Calculated mean nearest-neighbour distance and band gap for crystals of space group P2_13

Here you will find 6 crystals of space group P2_13, each with its mean nearest-neighbour distance and band gap as calculated in GPAW at the LDA level.

```
crystal  mean nearest-neighbour distance (Å)  band gap (eV)
MnSi                                   2.244            0.0
NiAsS                                  2.293            0.0
OsSi                                   2.363            0.5
IrSbS                                  2.441            1.2
IrSbSe                                 2.538            1.1
IrSbTe                                 2.625            0.5
```

A larger mean nearest-neighbour distance tends to come with a larger band gap in this table. It does not hold for IrSbTe and IrSbS. Here the crystal with the larger mean nearest-neighbour distance, IrSbTe (2.625 Å against 2.441 Å), is also the one whose band gap is smaller (0.5 eV against 1.2 eV). On average, the band gap comes to 0.9 eV for the 3 crystals that contain iridium and to 0.2 eV for the remaining ones.